Listed here are 12 point defects in crystals that contain vanadium, each with its density of states near the Fermi level and maximum atomic spin moment as calculated in VASP at the r2SCAN+rVV10 level. These calculations start from structures that had already been relaxed with PBE+D3(BJ).

```
crystal	crystal structure	defect	DOS within 0.4 eV of the Fermi level (states/eV per atom)	max. spin moment of an atom (μB)
VCrS4	P-6m2	Cr-on-V antisite, cell of 24 atoms	0.250	1.6
VMoSe4	P-6m2	Bi-doped, cell of 24 atoms	0.410	1.2
NbVW2S8	Pmm2	V-on-W antisite (site 2 of 2), cell of 24 atoms	0.283	1.2
VS2	CdI2 type	12.5% Sb	0.473	1.2
V2SeS3	P3m1	Br-doped, cell of 24 atoms	0.255	1.0
VWS4	P-6m2	Ga-doped, cell of 24 atoms	0.274	1.0
VW3S8	P-6m2	11.1% Bi	0.194	1.0
VW2MoS8	P3m1	3.12% Sb	0.196	1.0
VWTe2S2	P-6m2	Se-doped, cell of 24 atoms	0.291	0.9
VMoSe2S2	P3m1	H interstitial, cell of 25 atoms	0.136	0.9
VPBr	P6_3mc	Se-doped, cell of 24 atoms	0.419	0.8
VWSe2S2	P3m1	S-on-V antisite, cell of 24 atoms	0.248	0.5
```

Looking at the density of states near the Fermi level, the values span from 0.136 states/eV per atom for the H interstitial in VMoSe2S2 to 0.473 states/eV per atom for VS2 with 12.5% Sb. The density of states near the Fermi level does not follow the maximum atomic spin moment in any recognisable pattern across this set.